We report the outward shift of the neighbours, gap between filled and empty levels and maximum shift of a host atom of 7 oxygen vacancies, calculated at the PBE level with VASP.

```
crystal     crystal structure                                      defect  mean outward shift of neighbours (Å)  gap between filled and empty levels (eV)  max. shift of a host atom (Å)
Si2GeSnO8                  C2   O vacancy (site 2 of 4), cell of 23 atoms                                 -0.06                                       3.4                           0.48
MgZn2O3                Cmc2_1  O vacancy (next to 4 Zn), cell of 23 atoms                                 -0.16                                       1.6                           0.22
MgZn5O6                    R3   O vacancy (site 3 of 4), cell of 23 atoms                                 -0.19                                       1.4                           0.25
Mg2ZnCdO4                  Cm   O vacancy (site 8 of 8), cell of 31 atoms                                  0.00                                       1.2                           0.34
MgZn4Cd3O8               P3m1   O vacancy (site 7 of 8), cell of 47 atoms                                 -0.02                                       0.3                           0.44
NbBO4                I4_1/amd                 O vacancy, cell of 35 atoms                                  0.24                                       0.2                           0.24
TaAlPb2O6              P4/mmm  O vacancy (next to 2 Al), cell of 29 atoms                                  0.24                                       0.0                           0.25
```

Crystals with a larger outward shift of the neighbours tend to have a smaller gap between filled and empty levels. For the O vacancy in Si2GeSnO8 and the O vacancy in MgZn5O6 the pattern is reversed: the O vacancy in Si2GeSnO8 leads in outward shift of the neighbours (-0.06 Å against -0.19 Å), yet its gap between filled and empty levels is larger (3.4 eV against 1.4 eV). The O vacancy in Si2GeSnO8 shows the largest gap between filled and empty levels in the table, at 3.4 eV, while the O vacancy in TaAlPb2O6 shows the smallest, at 0.0 eV.